# Calculated ionisation energy, electron affinity and band gap for films that contain zinc

The ionisation energy, electron affinity and band gap of 11 films that contain zinc were computed in CP2K 2026.2 at the PBE level and are listed here. The crystal structures were relaxed beforehand with LDA.

```
crystal             crystal structure   film  ionisation energy (eV)  electron affinity (eV)  band gap (eV)
ScZnAlO4(11-20)                   R3m  6.4 Å                    6.02                     2.7          3.322
ZnS(11-20)                        R3m  7.5 Å                    6.10                     3.3          2.805
Zn3Cd2Se2S3(11-20)                R3m  3.9 Å                    5.93                     3.4          2.502
Zn5Se2S3(11-20)                   R3m  5.7 Å                    5.88                     3.4          2.479
MgZnO2(010)                        Cm  8.1 Å                    5.66                     3.5          2.139
TiZnMoO6(010)                      Cm  5.5 Å                    7.22                     5.1          2.129
ZnSe(110)                 zinc blende  7.9 Å                    5.58                     3.5          2.046
MgZn2O3(11-20)                   P3m1  8.0 Å                    5.59                     3.8          1.758
ZnCdTeSe(11-20)                   R3m  8.4 Å                    5.34                     3.7          1.609
ZnGeAs2(110)                    I-42d  4.0 Å                    5.36                     4.3          1.036
CaZn2Sb2(11-20)                 P-3m1  6.6 Å                    3.97                     3.6          0.320
```

Crystals with a larger band gap mostly have a higher ionisation energy as well. Zn3Cd2Se2S3(11-20) and TiZnMoO6(010) run against this tendency: Zn3Cd2Se2S3(11-20) has the larger band gap (2.502 eV against 2.129 eV), yet its ionisation energy is lower, 5.93 eV against 7.22 eV. At 3.322 eV, the band gap of ScZnAlO4(11-20) is the largest in the set, and at 0.320 eV, that of CaZn2Sb2(11-20) is the smallest.